**Computed minimum direct gap and ionisation energy for films with (11-20) faces**

Here I report calculated minimum direct gap and ionisation energy for 12 films with (11-20) faces. All values come from PBE calculations carried out in VASP. The geometries come from an earlier relaxation with LDA, not from the method used for the properties.

| crystal | crystal structure | film | minimum direct gap (eV) | ionisation energy (eV) |
|---|---|---|---|---|
| Y3C2Br(11-20) | P-3m1 | 7.2 Å | 0.46 | 2.6 |
| YScAlN3(11-20) | P3m1 | 9.5 Å | 1.25 | 3.1 |
| Sn2AsI(11-20) | R-3m | 4.2 Å | 1.12 | 4.4 |
| MgSnTeS(11-20) | R3m | 10.1 Å | 0.60 | 4.4 |
| AlBAs2(11-20) | R3m | 16.4 Å | 0.67 | 4.6 |
| Pb3TeSeS(11-20) | P3m1 | 8.6 Å | 1.09 | 4.6 |
| Pb2TeSe(11-20) | R-3m | 4.4 Å | 1.33 | 4.6 |
| NaAlSeS(11-20) | R3m | 12.6 Å | 2.03 | 4.9 |
| AlGaSbAs(11-20) | P3m1 | 6.2 Å | 0.88 | 5.0 |
| MgSnSeS(11-20) | R3m | 3.9 Å | 2.49 | 5.2 |
| CdHgSeS(11-20) | P3m1 | 4.2 Å | 1.87 | 5.6 |
| NaCNO(11-20) | R3m | 5.2 Å | 4.40 | 5.9 |

I observe a tendency for the ionisation energy to increase along with the minimum direct gap, with some exceptions. An exception is found for YScAlN3(11-20) and AlBAs2(11-20): the minimum direct gap of YScAlN3(11-20) is larger (1.25 eV against 0.67 eV), yet its ionisation energy is lower (3.1 eV against 4.6 eV).